# Calculated surface energy and electron affinity for films that contain lithium

The surface energy and electron affinity below were calculated for 14 films that contain lithium with PBEsol, using Quantum ESPRESSO.

| crystal | crystal structure | film | surface energy (J/m²) | electron affinity (eV) |
|---|---|---|---|---|
| LiAsSe2(110) | C2/m | 10.8 Å | 0.17 | 4.61 |
| LiHC2O2(010) | P-1 | 9.4 Å | 0.29 | 3.32 |
| Li2HfF6(10-10) | P-31m | 4.3 Å | 0.30 | 1.31 |
| Li4WO4(101) | I4/m | 8.7 Å | 0.42 | 2.11 |
| Li4TaAlO6(010) | Amm2 | 10.3 Å | 0.52 | 1.86 |
| Li4SiGeO6(010) | Cm | 9.5 Å | 0.60 | 1.87 |
| LiF(110) | rock salt | 21.3 Å | 0.83 | 1.02 |
| CaLi2SiO4(100) | I-42m | 12.6 Å | 1.07 | 2.98 |
| CaLiP(10-10) | P-62m | 18.0 Å | 1.08 | 1.87 |
| LiYO2(010) | P2_1/c | 12.2 Å | 1.39 | 1.54 |
| Li2O(311) | antifluorite | 5.5 Å | 1.47 | 1.43 |
| Li3Al2GaO6(100) | C2/m | 8.7 Å | 2.07 | 2.64 |
| Li3AlGa2O6(100) | C2/m | 12.6 Å | 2.25 | 5.14 |
| Li2TiO3(010) | C2/c | 4.3 Å | 2.33 | 3.81 |

No clear trend connects surface energy with electron affinity in this table. Li3AlGa2O6(100) tops the table in electron affinity with 5.14 eV, while LiF(110) is at the bottom with 1.02 eV.